# Crystals that contain oxygen: calculated mean nearest-neighbour distance and maximum atomic spin moment

The table below contains 7 crystals that contain oxygen, together with their mean nearest-neighbour distance and maximum atomic spin moment as calculated in GPAW 26.7.0 with rSCAN.

```
crystal      structure  mean nearest-neighbour distance (Å)  max. spin moment of an atom (μB)
ScFe2RuO6           R3                                1.969                              3.87
Ba2TaRuO6       P4/mmm                                2.156                              0.83
CoH4Cl2O2         C2/m                                1.363                              2.59
CuH4Cl2O2         C2/m                                1.353                              0.68
NiO          CsCl type                                2.241                              1.53
FeO          rock salt                                2.137                              3.61
NiO        zinc blende                                1.923                              1.63
```

The largest mean nearest-neighbour distance in the table belongs to NiO (CsCl type), at 2.241 Å, and the smallest to CuH4Cl2O2, at 1.353 Å. No clear connection between the maximum atomic spin moment and the mean nearest-neighbour distance can be seen among these crystals.